**Computed formation energy, shear modulus and bulk modulus for crystals of space group P4/mmm**

In this section I turn to 7 crystals of space group P4/mmm. Their formation energy, shear modulus and bulk modulus, as listed below, come from calculations with PET-OMAD-S that I carried out in UPET.

```json
[
  {"crystal": "NbAlRh2", "formation energy (eV/atom)": -0.765, "shear modulus (GPa)": 97, "bulk modulus (GPa)": 204.5},
  {"crystal": "AlMoN2", "formation energy (eV/atom)": -0.627, "shear modulus (GPa)": 100, "bulk modulus (GPa)": 312.9},
  {"crystal": "NaScPd2", "formation energy (eV/atom)": -0.535, "shear modulus (GPa)": 22, "bulk modulus (GPa)": 48.6},
  {"crystal": "Cd2SeS", "formation energy (eV/atom)": -0.493, "shear modulus (GPa)": 32, "bulk modulus (GPa)": 73.0},
  {"crystal": "Be2PtRu", "formation energy (eV/atom)": -0.492, "shear modulus (GPa)": 98, "bulk modulus (GPa)": 216.2},
  {"crystal": "YAl2InAs4", "formation energy (eV/atom)": -0.399, "shear modulus (GPa)": 33, "bulk modulus (GPa)": 77.6},
  {"crystal": "Nb2CuRu", "formation energy (eV/atom)": -0.003, "shear modulus (GPa)": 44, "bulk modulus (GPa)": 183.3}
]
```

If I sort the crystals by shear modulus, they stand in exactly the same order as when sorted by bulk modulus, without a single exception. The shear modulus ranges from 22 GPa for NaScPd2 to 100 GPa for AlMoN2.